**Calculated formation energy and net spin moment per atom of crystals that contain oxygen**

The formation energy and net spin moment per atom of 17 crystals that contain oxygen are given below. These values come from calculations with PBE+U in VASP 6.6.1.

| crystal | formation energy (eV/atom) | net moment per atom (μB) |
|---|---|---|
| Y4MnO7 (C2/m) | -3.52 | 0.00 |
| Eu2SiO4 (P2_1/c) | -3.38 | 2.00 |
| CaMnP2O7 (P-1) | -2.92 | 0.46 |
| Ba3MgMnO6 (R-3c) | -2.77 | 0.00 |
| BaSr2Mn3O9 (P6_3/mmc) | -2.47 | 0.00 |
| K2NaV6O13 (C2/m) | -2.39 | 0.00 |
| Sr3CoNiO6 (R-3c) | -2.30 | 0.27 |
| V3SbO6 (R3) | -2.19 | 0.20 |
| YMn3CuO8 (P3m1) | -2.08 | 0.69 |
| CoRu2P2O10 (P2_1/c) | -1.96 | 0.00 |
| Cr5Ag2Ge4O14 (P1) | -1.83 | 0.16 |
| Cs2Cr2Bi2O7 (C2/m) | -1.77 | 0.00 |
| NaCoGeO4 (P6_222) | -1.76 | 0.19 |
| RbNa2CrO3 (Pnma) | -1.74 | 0.43 |
| Li2VAg2O4 (Amm2) | -1.63 | 0.00 |
| Fe11AgO17 (Cm) | -1.58 | 0.17 |
| Na3NiAgO3 (Cc) | -1.15 | 0.25 |

We look for a trend between the net spin moment per atom and the formation energy. This table shows none.